Calculated distance to the site's neighbours and change in volume per atom of 6 sodium-doped crystals (r2SCAN, the unnamed code).

```
crystal	crystal structure	defect	mean distance to neighbours (Å)	change in volume (%)
Li2S	antifluorite	Na-doped, cell of 48 atoms	2.60	1.75
ZrHf3C4	Pmmm	Na-doped, cell of 32 atoms	2.44	0.43
GaSb	zinc blende	Na-doped, cell of 32 atoms	2.87	1.85
InN	wurtzite	Na-doped, cell of 48 atoms	2.34	0.61
Cu2HgSnTe4	I-42m	Na-doped, cell of 32 atoms	2.93	0.42
InP	wurtzite	Na-doped, cell of 36 atoms	2.71	0.82
```

Here the distance to the site's neighbours says little about the change in volume per atom. The distance to the site's neighbours is largest for Na-doped Cu2HgSnTe4 (2.93 Å) and smallest for Na-doped InN (2.34 Å).